## Computed maximum atomic spin moment and maximum gap near the Fermi level of some point defects in crystals that contain oxygen

The table collects calculated maximum atomic spin moment and maximum gap near the Fermi level for 17 point defects in crystals that contain oxygen. The method was PBE0@PBE, and the program GPAW. All structures had first been relaxed with r2SCAN, and the calculations were then done on them.

| crystal | crystal structure | defect | max. spin moment of an atom (μB) | max. gap near the Fermi level (eV) |
|---|---|---|---|---|
| Ga2O3 | C2/m | N-doped, cell of 30 atoms | 0.300 | 3.9 |
| Ta3NbN4O4 | Cm | 12.5% C | 0.165 | 1.7 |
| SiO2 | P4_12_12 | 12.5% Sb | 0.197 | 3.3 |
| TaNO | P2_1/c | P-doped, cell of 24 atoms | 0.218 | 1.8 |
| Sr2PdO3 | Immm | N-doped, cell of 30 atoms | 0.217 | 2.3 |
| NaMgBO3 | C2/c | 25% Ge | 0.147 | 2.8 |
| SrBi2O6 | P-31m | Bi vacancy, cell of 26 atoms | 0.324 | 2.5 |
| ZrO2 | P4_2/nmc | Zr vacancy, cell of 23 atoms | 0.440 | 3.0 |
| GeO2 | P4_12_12 | Ge vacancy, cell of 23 atoms | 0.599 | 3.6 |
| ZrHf3O8 | P-42m | Hf vacancy (site 1 of 2), cell of 23 atoms | 0.437 | 2.9 |
| SnSiO4 | Cmmm | 6.25% N | 0.310 | 4.0 |
| NbAlO4 | C2/m | 16.7% Sn | 0.415 | 3.4 |
| YNbO4 | C2/c | Y-on-Nb antisite, cell of 24 atoms | 0.318 | 3.6 |
| BAsO4 | I-4 | B-on-As antisite, cell of 30 atoms | 0.281 | 4.0 |
| BPO4 | I-4 | B vacancy, cell of 47 atoms | 0.354 | 6.5 |
| Al2O3 | R-3c | P-doped, cell of 40 atoms | 0.286 | 2.9 |
| CsClO3 | P2_1/m | 25% Se | 0.145 | 4.9 |

The maximum atomic spin moment and the maximum gap near the Fermi level of these crystals do not appear to be related in any clear way. Compare NaMgBO3 with 25% Ge and CsClO3 with 25% Se. Their maximum atomic spin moment is almost equal, at 0.147 μB and 0.145 μB, whereas the maximum gap near the Fermi level is 2.8 eV for the one and 4.9 eV for the other. Among the crystals listed, 3 contain boron. Their maximum gap near the Fermi level averages 4.4 eV, compared with 3.1 eV for the others.